Crystals of space group Cm: band gaps

I run LDA calculations in Quantum ESPRESSO for 12 crystals of space group Cm, and the table shows the resulting band gaps. The structures come from an earlier relaxation with PBE, not with the method used here. The mean atomic mass is taken from the formula, not from the calculations.

\begin{tabular}{lrr}
\hline
crystal & band gap (eV) & mean atomic mass (u) \\
\hline
Al4Ga2InAs6P & 0.7 & 60.2 \\
Ti4Mo4C5 & 0.0 & 48.9 \\
Ba3SrBr4O2 & 3.1 & 85.1 \\
Ta2O5 & 3.0 & 63.1 \\
Y2SiGeO7 & 4.2 & 35.5 \\
Ba3SrI4O2 & 3.1 & 103.9 \\
HfSiGeSnO8 & 2.2 & 43.8 \\
Ba3SrCl4O2 & 3.3 & 67.3 \\
HfGe2SnO8 & 2.0 & 47.5 \\
ZrHf2SiSe8 & 0.6 & 92.3 \\
Zn5CuO6 & 0.0 & 40.5 \\
MgIn2Cd2SiO8 & 0.9 & 45.3 \\
\hline
\end{tabular}

I see no clear relation between the band gap and the mean atomic mass in this table. Averaged over the crystals that contain oxygen, 9 in all, the band gap is 2.4 eV. For the rest it is 0.4 eV. Band gaps from LDA usually come out smaller than measured ones. The calculations do not tell us whether every one of these crystals can be made, and some are known only on paper.